The following values of change in volume per atom and maximum gap near the Fermi level for 9 point defects in crystals that contain germanium are calculated, not measured. The calculations used HSE06 as implemented in the unnamed code.

```
crystal     crystal structure                      defect  change in volume (%)  max. gap near the Fermi level (eV)
GeTe                      R3m  Ru-doped, cell of 32 atoms                -2.553                               0.584
Si6Ge3Sn                 Imm2   P-doped, cell of 30 atoms                -0.790                               0.203
ZnCu2GeS4              Pmn2_1  Si-doped, cell of 32 atoms                -0.788                               1.982
BeCdGe2As4                I-4  Ga-doped, cell of 40 atoms                -0.107                               1.048
BeCdGe2P4                 I-4  Hg-doped, cell of 40 atoms                -0.101                               1.691
Ge                    diamond                    3.12% Li                 0.614                               0.232
Mg2GeO4                spinel  Se-doped, cell of 56 atoms                 3.575                               3.252
MgGeN2                 Pna2_1   P-doped, cell of 32 atoms                 4.341                               3.411
GeO2                   rutile                      25% Se                 6.273                               2.615
```

There is a broad tendency for the change in volume per atom and the maximum gap near the Fermi level to rise together, with some exceptions. Ge with 3.12% Li does not follow this pattern: its change in volume per atom is larger than that of Si-doped ZnCu2GeS4 (0.614 % against -0.788 %), yet its maximum gap near the Fermi level is smaller (0.232 eV against 1.982 eV).